**Computed band gap and electron affinity of sheets that contain tungsten**

The following table covers 6 sheets that contain tungsten and gives their band gap and electron affinity as calculated with r2SCAN+rVV10 in VASP 6.6.1. The structures are relaxed with rev-vdW-DF2 first and then used as they are.

```
crystal                     form  band gap (eV)  electron affinity (eV)
WS2                     4 layers           1.26                   4.121
WSe2     turned 180°, Se over Se           1.63                   3.691
WMoTe4                  2 layers           1.07                   3.825
WTe2                    2 layers           1.14                   3.664
WTeSe                   2 layers           1.18                   3.766
WMoSe4              single layer           1.62                   3.816
```

These results do not tie the electron affinity to the band gap in any consistent way.